The table below lists the mean nearest-neighbour distance and energy above the bulk of 19 single layers, all calculated with r2SCAN+rVV10 in VASP.

| crystal | mean nearest-neighbour distance (Å) | energy above the bulk (J/m²) |
|---|---|---|
| ZrNCl | 2.338 | 0.24 |
| Sn2SeS3 | 2.590 | 0.26 |
| Bi2S3 | 2.775 | 0.27 |
| SiSeS | 2.371 | 0.28 |
| HfSeS | 2.581 | 0.29 |
| B2O3 | 1.366 | 0.30 |
| GaBi2SbTe6 | 2.906 | 0.31 |
| HfTiSe2S2 | 2.497 | 0.31 |
| Sb4Te2Se3S | 2.841 | 0.33 |
| GeSb2Te3Se | 2.893 | 0.33 |
| GeSb2Se4 | 2.764 | 0.34 |
| TlI | 3.278 | 0.35 |
| GeBiSbSe4 | 2.786 | 0.36 |
| WS2 | 2.405 | 0.37 |
| Ta2ZnS4 | 2.477 | 0.37 |
| PdN2O6 | 1.336 | 0.38 |
| MoO3 | 1.758 | 0.41 |
| ZrSiTe | 2.783 | 0.43 |
| PdS2 | 2.165 | 0.43 |

Energy above the bulk and mean nearest-neighbour distance don't follow each other in any obvious way here.